The formation energy and density of 10 crystals of three elements are listed below. They were computed with VASP, using PBEsol.

<table>
<tr><th>crystal</th><th>structure</th><th>formation energy (eV/atom)</th><th>density (g/cm³)</th></tr>
<tr><td>LaSc3S6</td><td>Imm2</td><td>-1.91</td><td>3.58</td></tr>
<tr><td>KGaO2</td><td>R-3m</td><td>-1.79</td><td>4.83</td></tr>
<tr><td>ReTcO6</td><td>P4/mmm</td><td>-1.59</td><td>6.01</td></tr>
<tr><td>KHCl2</td><td>I4/mcm</td><td>-1.32</td><td>2.00</td></tr>
<tr><td>ScZrGa2</td><td>Pmmm</td><td>-0.59</td><td>6.33</td></tr>
<tr><td>Zn2HgS3</td><td>R3m</td><td>-0.57</td><td>5.59</td></tr>
<tr><td>Mn3Fe3Si2</td><td>P-6m2</td><td>-0.30</td><td>7.53</td></tr>
<tr><td>TlSbTe2</td><td>P4/mmm</td><td>0.06</td><td>8.41</td></tr>
<tr><td>CeGa3B3</td><td>R3m</td><td>0.17</td><td>5.36</td></tr>
<tr><td>TiPb2C3</td><td>P3m1</td><td>1.28</td><td>8.57</td></tr>
</table>

Of all crystals in the table, TiPb2C3 has the highest density, at 8.57 g/cm³. The lowest density belongs to KHCl2, at 2.00 g/cm³. The table shows a link between the two properties. A higher formation energy mostly comes with a higher density. CeGa3B3 and ScZrGa2 go against this tendency. The formation energy of CeGa3B3 is higher, 0.17 eV/atom against -0.59 eV/atom. Yet its density is lower, 5.36 g/cm³ against 6.33 g/cm³. Likewise, KHCl2 has a higher formation energy than KGaO2 (-1.32 eV/atom and -1.79 eV/atom). Its density does not follow. It is lower, with 2.00 g/cm³ for KHCl2 and 4.83 g/cm³ for KGaO2.